For 6 crystals that contain carbon, the table gives mean nearest-neighbour distance, shear modulus and formation energy as calculated with PET-OMat-S in UPET. The mean atomic mass needs no calculation of the crystal, since the formula fixes it.

<table>
<tr><th>crystal</th><th>structure</th><th>mean atomic mass (u)</th><th>mean nearest-neighbour distance (Å)</th><th>shear modulus (GPa)</th><th>formation energy (eV/atom)</th></tr>
<tr><td>ZrHf2BCN</td><td>Pc</td><td>80.84</td><td>2.303</td><td>147.8</td><td>-1.1433</td></tr>
<tr><td>Nb3CN2</td><td>C2/m</td><td>53.12</td><td>2.200</td><td>130.7</td><td>-0.8293</td></tr>
<tr><td>Co2Ir2C</td><td>P4/mmm</td><td>102.86</td><td>2.101</td><td>75.7</td><td>0.3811</td></tr>
<tr><td>SiGe5C2</td><td>P-42m</td><td>51.91</td><td>2.172</td><td>58.9</td><td>0.4947</td></tr>
<tr><td>ScZn3C2</td><td>P6/mmm</td><td>44.19</td><td>2.337</td><td>18.6</td><td>0.6998</td></tr>
<tr><td>GePb2C</td><td>R3m</td><td>124.76</td><td>2.453</td><td>16.1</td><td>0.9826</td></tr>
</table>

The two orders mirror each other completely: the first crystal by shear modulus is the last by formation energy, and so on down the list.